# Tabulated density of states near the Fermi level and work function for films with (110) faces

For 8 films with (110) faces, the density of states near the Fermi level and work function were computed with GPAW using PBEsol. The values are collected in the table below.

\begin{tabular}{lrrrr}
\hline
crystal & crystal structure & film & DOS within 0.2 eV of the Fermi level (states/eV per atom) & work function (eV) \\
\hline
Mg2HgPbS4(110) & – & 11 Å, Pb at the surface & 0.08 & 3.8 \\
AuSn(110) & – & 15 Å, Au at the surface & 0.42 & 4.3 \\
Li(110) & fcc & 10.7 Å & 0.53 & 3.0 \\
PbBi(110) & – & 12 Å, Pb at the surface & 0.62 & 3.9 \\
NbPt2(110) & Immm & 9.1 Å & 0.64 & 4.9 \\
TiAlRu2(110) & P4/mmm & 10.7 Å & 0.68 & 4.7 \\
BeOs2Si(110) & – & 8 Å, Be at the surface & 0.73 & 5.1 \\
BeCdOs4Si2(110) & – & 8 Å, Cd at the surface & 0.74 & 4.5 \\
\hline
\end{tabular}

Crystals with a larger work function tend to have a higher density of states near the Fermi level as well. A comparison of NbPt2(110) with BeCdOs4Si2(110) runs the other way. With 4.9 eV against 4.5 eV, the work function of NbPt2(110) is larger, while its density of states near the Fermi level, 0.64 states/eV per atom against 0.74 states/eV per atom, is lower. Of the crystals listed, BeCdOs4Si2(110) has the highest density of states near the Fermi level, at 0.74 states/eV per atom, and Mg2HgPbS4(110) the lowest, at 0.08 states/eV per atom.